We report calculated band gap, volume per atom and lattice parameter c for 9 crystals with the wurtzite structure. Calculations used rVV10 in VASP.

```
crystal,band gap (eV),volume per atom (Å³),c (Å)
InP,0.261,26.740,6.94
PtSi,0.000,20.314,6.89
GaP,1.192,21.123,6.43
AlP,1.976,21.015,6.40
ZnS,1.814,20.357,6.33
GeSe,0.854,29.832,5.97
BP,1.243,11.872,5.32
AlN,4.028,10.729,5.04
BN,5.401,6.029,4.24
```

The largest volume per atom is found for GeSe, the smallest volume per atom for BN. A larger volume per atom is mostly accompanied by a larger lattice parameter c. GeSe deviates from this trend: its volume per atom (29.832 Å³) exceeds that of PtSi (20.314 Å³), yet its lattice parameter c (5.97 Å) is smaller than that of PtSi (6.89 Å).